The density of states near the Fermi level, net spin moment per atom and work function of 8 films that contain iron were calculated with r2SCAN+rVV10, using the unnamed code, and are collected in the table. Before these calculations, the structures were relaxed with r2SCAN.

| crystal | crystal structure | film | DOS within 0.2 eV of the Fermi level (states/eV per atom) | net moment per atom (μB) | work function (eV) |
|---|---|---|---|---|---|
| Ba2FeBiO6(110) | Fm-3m | 11.7 Å | 0.0 | 0.300 | 4.8 |
| Fe2Co3Ge(10-10) | P-3m1 | 10.3 Å | 0.3 | 1.818 | 4.4 |
| FeSn(10-11) | P6/mmm | 8.4 Å | 0.5 | 1.314 | 4.5 |
| Fe6Co5Ni(010) | Cmmm | 17.8 Å | 0.6 | 2.331 | 5.0 |
| GaFe3(311) | Cu3Au type | 6.5 Å | 0.7 | 1.975 | 4.5 |
| Fe3Pt(311) | Cu3Au type | 4.4 Å | 0.7 | 2.438 | 4.6 |
| FeCo8Ni3(10-10) | P-31m | 11.1 Å | 0.8 | 1.668 | 4.6 |
| FeCo4Ni4(001) | I4/mmm | 6.9 Å | 1.0 | 1.497 | 4.7 |

At 5.0 eV, the work function of Fe6Co5Ni(010) is the largest in the table. That of Fe2Co3Ge(10-10), 4.4 eV, is the smallest. Across this table, the work function gives no clear guide to the density of states near the Fermi level. Crystals that contain nickel (3 of them) have an average work function of 4.8 eV, and the others one of 4.6 eV.